Computed effective hole mass and band gap for a set of crystals that contain zinc

This section turns to 9 crystals that contain zinc, whose effective hole mass and band gap were computed with revPBE+D3(BJ) as implemented in CP2K and are listed in the table that follows. Before these calculations were carried out, the crystal structures had been relaxed with a different method, PBE. Whereas the other quantities were calculated, the mean atomic mass is obtained directly from the formula of each crystal.

| crystal | structure | hole mass (mₑ) | band gap (eV) | mean atomic mass (u) |
|---|---|---|---|---|
| ZnCdSe2 | P3m1 | 0.219 | 0.709 | 83.93 |
| MgZnCd2Te4 | Cm | 0.231 | 1.089 | 103.11 |
| MgZn4Cd3Se8 | P3m1 | 0.273 | 0.952 | 78.43 |
| Zn2Cd3Se2S3 | Cm | 0.283 | 1.024 | 72.21 |
| Zn3Cd2Se2S3 | Cm | 0.284 | 1.241 | 67.51 |
| Zn4CdSe2S3 | Cm | 0.301 | 1.393 | 62.81 |
| SrZnTeO | Cmcm | 0.323 | 1.430 | 74.15 |
| Mg3Zn4CdSe8 | P3m1 | 0.338 | 1.405 | 67.41 |
| CaZn3O4 | Pm | 0.772 | 1.410 | 37.53 |

On the whole, crystals with a larger band gap also tend to have a larger effective hole mass, although the tendency is not without exceptions. An exception can be seen in MgZnCd2Te4 compared with MgZn4Cd3Se8, since MgZnCd2Te4 has a larger band gap (1.089 eV as opposed to 0.952 eV) but a smaller effective hole mass (0.231 mₑ as opposed to 0.273 mₑ). A close match in band gap does not guarantee a similar effective hole mass: SrZnTeO and CaZn3O4, with 1.430 eV and 1.410 eV, have an effective hole mass of 0.323 mₑ and 0.772 mₑ respectively.

Band gaps calculated with revPBE+D3(BJ) are usually smaller than the measured ones.